# Calculated lattice parameter a and maximum zone-centre phonon frequency without LO shift for crystals with the half-Heusler structure

Below are the lattice parameter a and maximum zone-centre phonon frequency without LO shift of 8 crystals with the half-Heusler structure. They were calculated with SevenNet, using SevenNet-0.

| crystal | a (Å) | max. phonon at Γ, no LO shift (cm⁻¹) |
|---|---|---|
| AgAuO | 5.7645 | 108.77 |
| CeTeO | 6.7063 | 194.19 |
| KAgO | 6.1518 | 197.51 |
| ZrCoAs | 5.8705 | 202.63 |
| KNaO | 6.0922 | 221.39 |
| NaAgO | 5.7025 | 235.17 |
| LiAgO | 5.4299 | 266.79 |
| ScHF | 5.1612 | 542.42 |

The largest lattice parameter a was found for CeTeO, at 6.7063 Å. The smallest lattice parameter a belonged to ScHF, at 5.1612 Å. As a tendency, the lattice parameter a was smaller for crystals with a higher maximum zone-centre phonon frequency without LO shift. KAgO and AgAuO did not follow this tendency. KAgO had the higher maximum zone-centre phonon frequency without LO shift of the two (197.51 cm⁻¹ against 108.77 cm⁻¹), but its lattice parameter a of 6.1518 Å was larger than the 5.7645 Å of AgAuO.